# Calculated values of Young's modulus, maximum zone-centre phonon frequency without LO shift and density across crystals of space group Pmn2_1

For 13 crystals of space group Pmn2_1, we calculated the Young's modulus, maximum zone-centre phonon frequency without LO shift and density with PET-OMAD-S, using UPET, and the results are collected in the table below.

| crystal | Young's modulus (GPa) | max. phonon at Γ, no LO shift (cm⁻¹) | density (g/cm³) |
|---|---|---|---|
| InHO2 | 172 | 1927 | 6.176 |
| HfVB2 | 402 | 703 | 9.680 |
| HfNbB2 | 373 | 614 | 10.218 |
| TiMoN | 310 | 600 | 7.449 |
| HfMoN | 290 | 586 | 12.094 |
| Al3AsP2 | 103 | 446 | 2.839 |
| Ru2SiGe | 266 | 398 | 9.096 |
| AgIrSi2 | 161 | 391 | 9.799 |
| HfPtSi2 | 166 | 369 | 11.730 |
| Sc2Ru2SiGe | 127 | 367 | 6.790 |
| LiCuCl2 | 22 | 367 | 3.061 |
| MgPb2S3 | 55 | 351 | 6.177 |
| AuRhGe2 | 121 | 245 | 11.374 |

The maximum zone-centre phonon frequency without LO shift ranges from 245 cm⁻¹ for AuRhGe2 up to 1927 cm⁻¹ for InHO2. There is a broad tendency for the maximum zone-centre phonon frequency without LO shift to be higher in crystals whose Young's modulus is higher. An exception is TiMoN: its Young's modulus is higher than that of InHO2 (310 GPa against 172 GPa), yet its maximum zone-centre phonon frequency without LO shift is lower (600 cm⁻¹ against 1927 cm⁻¹).